### Elemental crystals, with calculated transverse speed of sound, shear modulus and elastic constant C11

Calculations with LAK in VASP gave the transverse speed of sound, shear modulus and elastic constant C11 shown here. The table contains 11 elemental crystals.

| crystal | structure | transverse speed of sound (km/s) | shear modulus (GPa) | C11 (GPa) |
|---|---|---|---|---|
| Cr | bcc | 4.2 | 132.8 | 511.0 |
| Mo | bcc | 3.4 | 114.7 | 451.2 |
| Ru | fcc | 3.7 | 164.6 | 422.5 |
| Rh | fcc | 3.4 | 134.8 | 359.3 |
| Ni | fcc | 3.5 | 107.5 | 296.2 |
| Ta | bcc | 2.0 | 63.0 | 247.8 |
| Co | fcc | 3.3 | 94.6 | 242.1 |
| Ti | fcc | 3.1 | 43.2 | 133.8 |
| Ge | diamond | 3.3 | 52.9 | 116.3 |
| Au | fcc | 0.8 | 11.9 | 110.5 |
| Sn | diamond | 2.1 | 23.7 | 58.1 |

The highest shear modulus in the table belongs to Ru, at 164.6 GPa. The lowest belongs to Au, at 11.9 GPa. A higher shear modulus tends to go with a higher elastic constant C11. The rule does not hold for every pair. Ru and Cr go against this tendency. Ru has the higher shear modulus of the two (164.6 GPa against 132.8 GPa). Yet its elastic constant C11 is lower (422.5 GPa against 511.0 GPa). The comparison of Rh with Mo gives another counterexample. For shear modulus, the values are 134.8 GPa for Rh and 114.7 GPa for Mo, so the shear modulus of Rh is higher. For elastic constant C11, the values are 359.3 GPa for Rh and 451.2 GPa for Mo, so the elastic constant C11 of Rh is lower.